Calculations with PET-MAD-S 1.6, carried out in UPET 0.3.1, give the minimum optical phonon frequency and maximum zone-centre phonon frequency without LO shift of the 13 crystals of space group Immm listed below.

| crystal | min. optical phonon at Γ (cm⁻¹) | max. phonon at Γ, no LO shift (cm⁻¹) |
|---|---|---|
| Sn5Se4S | -105.6 | 172.58 |
| MgPb2SeS2 | 48.8 | 218.08 |
| ZnSn2F6 | -104.8 | 441.09 |
| Ge5Se4S | -143.1 | 196.98 |
| Pb5Se4S | -45.8 | 183.25 |
| Pb7Se5S2 | -41.6 | 207.27 |
| AgRu3 | -96.2 | 265.90 |
| Ba3Al2Pb2 | 37.1 | 352.83 |
| Zr2HfCN2 | 134.6 | 555.65 |
| Zr3CN2 | 165.7 | 551.29 |
| Ge3Se2S | -141.8 | 173.64 |
| HfTi2V2N5 | 66.0 | 611.28 |
| Sn3TeSe2 | -67.2 | 114.84 |

Zr3CN2 has the highest minimum optical phonon frequency in the table, 165.7 cm⁻¹, and Ge5Se4S the lowest minimum optical phonon frequency, -143.1 cm⁻¹. Where the maximum zone-centre phonon frequency without LO shift is higher, the minimum optical phonon frequency is mostly higher too. An exception to the tendency is found in ZnSn2F6 and Pb7Se5S2, where the maximum zone-centre phonon frequency without LO shift is higher for ZnSn2F6 (441.09 cm⁻¹ versus 207.27 cm⁻¹) while the minimum optical phonon frequency of ZnSn2F6 is lower (-104.8 cm⁻¹ versus -41.6 cm⁻¹). Each step of the series Ge5Se4S -143.1 cm⁻¹, Sn5Se4S -105.6 cm⁻¹, Pb5Se4S -45.8 cm⁻¹, in which one element is exchanged for the next heavier member of its group, brings a rise in minimum optical phonon frequency.

In the table, negative phonon frequencies stand for imaginary frequencies, which indicate that the structure is not stable in this form.